Computed values of net spin moment per atom, density of states near the Fermi level and Fermi velocity for crystals that contain silicon

I used VASP with r2SCAN to calculate the net spin moment per atom, density of states near the Fermi level and Fermi velocity for 16 crystals that contain silicon. The table gives the values I obtained. The atomic positions and cell shapes come from a relaxation that I had done before with PBE.

| crystal | structure | net moment per atom (μB) | DOS within 0.2 eV of the Fermi level (states/eV per atom) | mean Fermi velocity (×10⁵ m/s) |
|---|---|---|---|---|
| CoNiSi2 | Pmm2 | 0.115 | 0.244 | 5.180 |
| MnCoNiSi | F-43m | 1.466 | 0.348 | 5.232 |
| Co2SiGe | P4/mmm | 0.361 | 0.382 | 4.736 |
| CoW2Si | F-43m | 0.242 | 0.390 | 4.373 |
| CoRe2Si | F-43m | 0.528 | 0.405 | 4.129 |
| TiSiSnC | Pmm2 | 0.377 | 0.410 | 3.780 |
| NiMoSi | half-Heusler | 0.638 | 0.427 | 1.764 |
| FeRu2Si | Heusler | 1.022 | 0.467 | 4.100 |
| VOs2Si | Heusler | 0.250 | 0.478 | 2.527 |
| Mn2HgSi | P4/mmm | 1.432 | 0.505 | 4.280 |
| VCo2Si | Heusler | 0.750 | 0.629 | 2.351 |
| TiSi2 | fluorite | 0.250 | 0.685 | 5.299 |
| VFe2Si | Heusler | 0.227 | 0.741 | 1.687 |
| Mn3Si | Fm-3m | 1.723 | 0.843 | 2.194 |
| CoMoSi | half-Heusler | 0.299 | 1.033 | 1.917 |
| CoNiSi | half-Heusler | 0.660 | 1.152 | 2.649 |

As far as this table shows, the net spin moment per atom does not follow the density of states near the Fermi level in any obvious way. I found the largest net spin moment per atom for Mn3Si, at 1.723 μB, while the smallest belongs to CoNiSi2, at 0.115 μB. Averaged over the 3 crystals that contain manganese, the net spin moment per atom is 1.540 μB. For the remaining crystals the average is 0.440 μB.